**Table of maximum gap near the Fermi level and maximum shift of a host atom for point defects in crystals that contain phosphorus**

The data cover 18 point defects in crystals that contain phosphorus. For each one the table gives the maximum gap near the Fermi level and maximum shift of a host atom. We calculated them with r2SCAN, using VASP 6.6.1.

\begin{tabular}{lrrrr}
\hline
crystal & crystal structure & defect & max. gap near the Fermi level (eV) & max. shift of a host atom (Å) \\
\hline
GaIn3P4 & P-43m & O interstitial, cell of 33 atoms & 1.24 & 0.5 \\
Al6PN5 & Cm & Al vacancy (site 2 of 6), cell of 35 atoms & 1.02 & 0.5 \\
AlGa3AsP3 & P3m1 & Al-on-P antisite (next to 1 Al and 3 Ga), cell of 32 atoms & 0.58 & 0.2 \\
Al3AsP2 & P3m1 & H interstitial, cell of 25 atoms & 1.15 & 0.6 \\
Al4As3P & Pmm2 & P vacancy, cell of 31 atoms & 0.85 & 0.3 \\
AlGa4P5 & R3m & Xe interstitial, cell of 41 atoms & 0.59 & 1.6 \\
B2PN & R3m & B vacancy (next to 3 N and 1 P), cell of 27 atoms & 0.54 & 0.4 \\
Ga2In2AsP3 & R3m & As-on-P antisite (next to 4 Ga), cell of 32 atoms & 0.66 & 0.1 \\
Ga4As3P & Amm2 & P-on-Ga antisite (next to 2 As and 2 P), cell of 32 atoms & 0.20 & 0.1 \\
Al2AsP & Cm & P vacancy (site 3 of 3), cell of 35 atoms & 1.28 & 0.4 \\
Al4AsP3 & Cm & As-on-Al antisite (site 1 of 4), cell of 48 atoms & 0.87 & 0.2 \\
B6PN5 & R3 & P-on-B antisite (site 1 of 4), cell of 48 atoms & 1.83 & 0.3 \\
AlP & wurtzite & P-on-Al antisite, cell of 36 atoms & 0.79 & 0.1 \\
MgSiP2O8 & Amm2 & O interstitial, cell of 25 atoms & 3.04 & 0.2 \\
Al3GaAs2P2 & Pm & P-on-Al antisite (site 3 of 3), cell of 32 atoms & 0.72 & 0.1 \\
AlGa2AsP2 & P3m1 & Al interstitial, cell of 25 atoms & 0.73 & 0.2 \\
Al3As2P & I-4m2 & Li interstitial, cell of 31 atoms & 1.73 & 0.1 \\
KNiPS4 & P4\_2/mnm & Ni vacancy (site 2 of 2), cell of 27 atoms & 0.70 & 0.2 \\
\hline
\end{tabular}

The largest maximum gap near the Fermi level belongs to the O interstitial in MgSiP2O8 (3.04 eV). The smallest maximum gap near the Fermi level belongs to the P-on-Ga antisite in Ga4As3P (0.20 eV). In this table, the maximum shift of a host atom says little about the maximum gap near the Fermi level. The 7 crystals that contain gallium have a mean maximum gap near the Fermi level of 0.67 eV. The others have a mean of 1.25 eV.